### Outward shift of the neighbours, maximum shift of a host atom and defect formation energy of point defects in crystals that contain lithium

Here are the calculated outward shift of the neighbours, maximum shift of a host atom and defect formation energy of 16 point defects in crystals that contain lithium. Method: MACE-MPA-0+D3(BJ), run in MACE.

```
crystal       crystal structure                                                                        defect  mean outward shift of neighbours (Å)  max. shift of a host atom (Å)  defect formation energy (eV)
LiAuI4                   P2_1/c                                     I vacancy (2-fold site), cell of 23 atoms                                 0.186                            0.3                          1.23
Li6MgCl8                  Fm-3m                                    Cl vacancy (5-fold site), cell of 29 atoms                                 0.179                            0.2                          3.59
LiTa2AgO6                    R3                                    Ta vacancy (site 2 of 2), cell of 39 atoms                                 0.148                            1.1                         13.33
LiBiBr2Cl2                 Cmmm                                           Br-on-Cl antisite, cell of 24 atoms                                 0.113                            0.1                          0.33
Li2Sb2Se3S                   Cm                                            Li-on-S antisite, cell of 32 atoms                                 0.113                            1.0                          0.89
LiH                        R-3m         Li vacancy, −2.4% biaxial strain in the (111) plane, cell of 53 atoms                                 0.111                            0.1                          0.46
LiRuBi2O6                P2_1/c                                           Bi-on-Li antisite, cell of 40 atoms                                 0.108                            0.2                          2.52
LiTaO3                      R3c                                                   O vacancy, cell of 39 atoms                                 0.105                            0.2                          6.58
LiCl                       Immm           Li vacancy, −2% biaxial strain in the (110) plane, cell of 31 atoms                                 0.096                            0.1                          4.51
Li4Cd2SiGeO8                 Pm                                     O vacancy (site 4 of 6), cell of 31 atoms                                 0.080                            0.3                          4.20
Li2NbSbO6                    R3                                           Li-on-Nb antisite, cell of 40 atoms                                 0.064                            0.1                         10.63
Li2CuO2                    Immm                                           Li-on-Cu antisite, cell of 25 atoms                                 0.037                            0.1                         −2.17
LiInO2                 I4_1/amd  Li-on-In antisite, +1.2% biaxial strain in the (001) plane, cell of 32 atoms                                −0.018                            0.3                          2.54
LiH2N                       I-4                                   Li vacancy (13-fold site), cell of 31 atoms                                −0.068                            0.5                          2.21
Li2AlInS4                   I-4                                    Li vacancy (site 2 of 2), cell of 31 atoms                                −0.094                            0.1                          3.28
LiNbGeO5                   Pnma                                     O vacancy (site 1 of 4), cell of 31 atoms                                −0.445                            0.5                          3.78
```

In this set, the defect formation energy does not follow the outward shift of the neighbours in any clear way. Across the table, the outward shift of the neighbours ranges from −0.445 Å for the O vacancy in LiNbGeO5 to 0.186 Å for the I vacancy in LiAuI4. All defects are neutral, and their energies refer to exchange of atoms with the pure elements.